The table below lists the substitution energy, change in volume per atom, maximum gap near the Fermi level and distance to the site's neighbours of 14 oxygen-doped crystals, which we calculate with PBEsol in VASP 6.6.1.

| crystal | crystal structure | defect | substitution energy (eV) | change in volume (%) | max. gap near the Fermi level (eV) | mean distance to neighbours (Å) |
|---|---|---|---|---|---|---|
| YSc3AlN5 | Cm | O-doped, cell of 30 atoms | -3.163 | -0.53 | 0.30 | 2.304 |
| ScInN2 | P4/mmm | O-doped, cell of 32 atoms | -2.549 | 0.09 | 0.39 | 2.338 |
| YSc3InN5 | R3m | O-doped, cell of 30 atoms | -3.008 | -0.28 | 0.58 | 2.320 |
| Al2InN3 | P6_3mc | O-doped, cell of 36 atoms | -2.088 | 0.05 | 0.63 | 2.083 |
| Si3Sn3N8 | P-6 | O-doped, cell of 28 atoms | -0.866 | 1.15 | 1.00 | 1.812 |
| Al6P5N | P31m | O-doped, cell of 36 atoms | -2.196 | -2.00 | 1.30 | 2.207 |
| AlGa2N3 | P3m1 | O-doped, +4.5% biaxial strain in the (0001) plane, cell of 24 atoms | -1.006 | 0.39 | 1.39 | 2.052 |
| AlGa5N6 | Cm | O-doped, cell of 36 atoms | -0.587 | 1.22 | 1.93 | 2.007 |
| TiSi5N8 | Pm | O-doped, cell of 28 atoms | -1.056 | 0.51 | 2.22 | 1.821 |
| YScAl4N6 | Cm | O-doped, cell of 36 atoms | -1.589 | -0.39 | 2.27 | 1.991 |
| Zn4Si3GeN8 | P1 | O-doped, cell of 32 atoms | -0.105 | 1.60 | 2.68 | 1.746 |
| Si5GeN8 | Cc | O-doped, cell of 28 atoms | 0.983 | 1.02 | 3.53 | 1.822 |
| NaF | rock salt | O-doped, cell of 32 atoms | 4.595 | 0.80 | 4.63 | 2.351 |
| LiF | rock salt | O-doped, cell of 32 atoms | 4.619 | 0.85 | 7.53 | 2.027 |

Crystals with a larger maximum gap near the Fermi level tend to have a higher substitution energy as well, though the relation is not strict. Compared with O-doped Si3Sn3N8, O-doped YScAl4N6 has a larger maximum gap near the Fermi level, 2.27 eV against 1.00 eV, but a substitution energy that is lower, -1.589 eV against -0.866 eV. Of the crystals in the table, 3 contain indium. Their mean maximum gap near the Fermi level is 0.53 eV, that of the others 2.62 eV. Each defect is neutral, and its energy counts the atoms it adds or removes against the pure elements.